Calculations with PBEsol in Quantum ESPRESSO 7.5 gave the mean nearest-neighbour distance and formation energy of 15 crystals that contain tungsten, which are listed in the table.

| crystal | mean nearest-neighbour distance (Å) | formation energy (eV/atom) |
|---|---|---|
| Nb3WO8 (Immm) | 2.00 | -2.44 |
| Nb2RuWO8 (Pmmm) | 1.99 | -2.09 |
| MgZnW2O6 (R3) | 1.99 | -1.90 |
| ZrTi2W3N6 (P3m1) | 2.16 | -1.04 |
| W3Mo5N8 (P3m1) | 2.14 | -0.56 |
| WMoSi4 (C2/m) | 2.59 | -0.53 |
| Nb3WC4 (Pm-3m) | 2.21 | -0.43 |
| WN (P6_3/mmc) | 2.16 | -0.41 |
| NbAl10W (P312) | 2.75 | -0.19 |
| CoWSi (half-Heusler) | 2.38 | -0.12 |
| TiAlW (P-6m2) | 2.62 | -0.05 |
| NbV2W (Heusler) | 2.67 | -0.01 |
| ZrWC (Ima2) | 2.39 | 0.02 |
| W7Mo (Pm-3) | 2.59 | 0.10 |
| AlW3 (Fm-3m) | 2.71 | 0.16 |

A higher formation energy tended to go with a larger mean nearest-neighbour distance in this table. Not every pair followed it. W7Mo had a higher formation energy than NbAl10W (0.10 eV/atom against -0.19 eV/atom), but a mean nearest-neighbour distance of 2.59 Å, which was smaller than the 2.75 Å of NbAl10W.